# Crystals that contain selenium and their Poisson's ratio and volume per atom

For 8 crystals that contain selenium, this entry gives Poisson's ratio and volume per atom as obtained from PET-OMat-S calculations in UPET.

```
crystal      structure  Poisson's ratio  volume per atom (Å³)
Pb4Te2SeS         C2/m           0.2764                31.854
Sn2PbSe2S        P-3m1           0.2941                27.510
SnPb2Se3         P-3m1           0.2804                29.274
CuAgHgGeSe4       Ama2           0.3787                26.010
Pb2SeS            C2/m           0.2859                28.526
FeTeSe          Pmn2_1           0.2314                18.901
Zn3SeS2          I-4m2           0.2896                21.297
CdHgTeSe          P3m1           0.3336                33.413
```

In this set the Poisson's ratio is highest for CuAgHgGeSe4 (0.3787) and lowest for FeTeSe (0.2314). No clear relation between volume per atom and Poisson's ratio appears in this table.